## Crystals that contain titanium compared by Fermi velocity, density of states at the Fermi level, density and volume per atom

We take 6 crystals that contain titanium and compare their Fermi velocity, density of states at the Fermi level, density and volume per atom, calculated with PBEsol using Quantum ESPRESSO 7.5.

| crystal | structure | mean Fermi velocity (×10⁵ m/s) | DOS at the Fermi level (states/eV per atom) | density (g/cm³) | volume per atom (Å³) |
|---|---|---|---|---|---|
| TiTa | CsCl type | 3.670 | 2.1 | 11.3 | 16.875 |
| TiTa | Cmmm | 3.692 | 1.7 | 11.1 | 17.048 |
| HfTiGe2 | P-6m2 | 4.079 | 0.8 | 9.0 | 17.173 |
| TiCoCu2 | P4mm | 3.382 | 0.5 | 8.0 | 12.063 |
| TiNbGe2 | Amm2 | 5.611 | 0.5 | 7.3 | 16.166 |
| TiN | rock salt | 7.373 | 0.4 | 5.5 | 9.290 |

TiN has the highest Fermi velocity in the table, 7.373 ×10⁵ m/s, while TiCoCu2 has the lowest, 3.382 ×10⁵ m/s. A higher Fermi velocity usually comes with a lower density here, with some exceptions. Take TiTa (Cmmm) and TiCoCu2: the Fermi velocity is higher for TiTa (Cmmm) (3.692 ×10⁵ m/s against 3.382 ×10⁵ m/s), but the density is higher (11.1 g/cm³ against 8.0 g/cm³).